Density and mean nearest-neighbour distance in crystals that contain lead

The following table contains the density and mean nearest-neighbour distance of 8 crystals that contain lead. None of the values are measured. They were obtained from calculations with MACE-MPA-0 in MACE.

\begin{tabular}{lrrr}
\hline
crystal & structure & density (g/cm³) & mean nearest-neighbour distance (Å) \\
\hline
SrPbS2O8 & Pmc2\_1 & 4.916 & 1.67 \\
Si3Ge2PbN8 & Pm & 5.313 & 1.81 \\
BaTi3Pb2O9 & Cmmm & 7.285 & 2.15 \\
ScPb2BiO6 & Amm2 & 8.260 & 2.16 \\
Si7Pb & Pm & 3.725 & 2.40 \\
Ni3PtPb4 & R3m & 12.532 & 2.74 \\
AuPb4 & Ccce & 11.284 & 2.99 \\
BaPb3 & R-3m & 9.002 & 3.41 \\
\hline
\end{tabular}

The density and the mean nearest-neighbour distance tend to rise together: most crystals with a higher density also have a larger mean nearest-neighbour distance. A case that does not fit is that of Si3Ge2PbN8 and Si7Pb. The density is 5.313 g/cm³ for Si3Ge2PbN8 and 3.725 g/cm³ for Si7Pb, and the mean nearest-neighbour distance is 1.81 Å and 2.40 Å, so the crystal with the higher density here has the smaller mean nearest-neighbour distance. Of all the entries, Si7Pb shows the lowest density and Ni3PtPb4 the highest, with values of 3.725 g/cm³ and 12.532 g/cm³ respectively.

Not all of these crystals are necessarily obtainable in practice, since calculations like these cannot show that, and some exist only on paper.